**Crystals that contain silicon: volume per atom, formation energy and density**

For 13 crystals that contain silicon, the table gives the volume per atom, formation energy and density as obtained from r2SCAN calculations carried out with VASP. No calculation enters the mean atomic mass. It follows from the formula of each crystal.

| crystal | structure | volume per atom (Å³) | formation energy (eV/atom) | mean atomic mass (u) | density (g/cm³) |
|---|---|---|---|---|---|
| TlSiP | R3m | 24.628 | 0.159 | 88 | 5.921 |
| Al7Si7Ge2 | P3m1 | 22.314 | 0.289 | 33 | 2.468 |
| SiGe7 | R3 | 20.438 | 0.186 | 67 | 5.449 |
| Ge2SiN4 | Pm | 11.813 | -0.540 | 33 | 4.606 |
| Si7Ge3Sn4 | Imm2 | 24.478 | 0.121 | 64 | 4.309 |
| W2MoSi5Ge | Cm | 13.687 | -0.275 | 75 | 9.122 |
| Si3Ge5Pb2 | Imm2 | 24.821 | 0.156 | 86 | 5.766 |
| TiPtSi2 | Pmma | 14.842 | -0.591 | 75 | 8.366 |
| SiSnPb2Sb4 | I-4 | 28.350 | 0.196 | 131 | 7.675 |
| TiVSi2 | Immm | 13.641 | -0.417 | 39 | 4.716 |
| SiC | P4_2/mnm | 10.747 | -0.277 | 20 | 3.098 |
| CoPdPt2Si4 | Pm | 14.061 | -0.597 | 83 | 9.859 |
| VW2Si4Ge2 | C2/m | 13.711 | -0.200 | 75 | 9.100 |

On the whole, the formation energy is higher where the volume per atom is larger. CoPdPt2Si4 and SiC show that the rule can fail. The volume per atom is larger for CoPdPt2Si4 (14.061 Å³) than for SiC (10.747 Å³), whereas the formation energy is lower for CoPdPt2Si4 (-0.597 eV/atom) than for SiC (-0.277 eV/atom). The volume per atom ranges from 10.747 Å³ for SiC to 28.350 Å³ for SiSnPb2Sb4.